The table below lists the volume per atom and density of 12 crystals that contain strontium, calculated with PBE in VASP. The mean atomic mass column needs no calculation, since it is fixed by the formula of each crystal.

```
crystal             volume per atom (Å³)  mean atomic mass (u)  density (g/cm³)
SrAl2O2 (Cmmm)                     17.22                    35              3.3
SrAlO4 (P-1)                       14.26                    30              3.5
Sr4ZrPt (I4_1/amd)                 49.47                   106              3.6
BaSr2S3 (P-4m2)                    31.27                    68              3.6
SrC4 (Pmmm)                        11.03                    27              4.1
SrAlO4 (P2/m)                      12.00                    30              4.1
SrVO3 (P4/mmm)                     11.56                    37              5.4
SrAg2B2 (C2/m)                     17.70                    65              6.1
Sr2Ta (P6/mmm)                     30.60                   119              6.4
SrMo2 (R3m)                        23.60                    93              6.6
SrPd2As2 (I4/mmm)                  20.42                    90              7.3
SrW2 (P-3m1)                       22.95                   152             11.0
```

Crystals with a higher mean atomic mass tend to have a larger volume per atom as well, though not without exceptions. SrW2 goes against the trend when set beside BaSr2S3. Its mean atomic mass is higher, 152 u against 68 u, while its volume per atom is smaller, 22.95 Å³ against 31.27 Å³. The same kind of exception appears for SrVO3 and SrAlO4 (P-1). With 37 u, SrVO3 has a higher mean atomic mass than SrAlO4 (P-1), which has 30 u. Even so, the volume per atom of SrVO3 (11.56 Å³) is smaller than that of SrAlO4 (P-1) (14.26 Å³). Averaged over the 4 crystals that contain oxygen, the volume per atom is 13.76 Å³. For the remaining crystals the mean is 25.88 Å³. As is usual for PBE, the calculated volumes tend to be slightly too large, and the densities correspondingly slightly too low.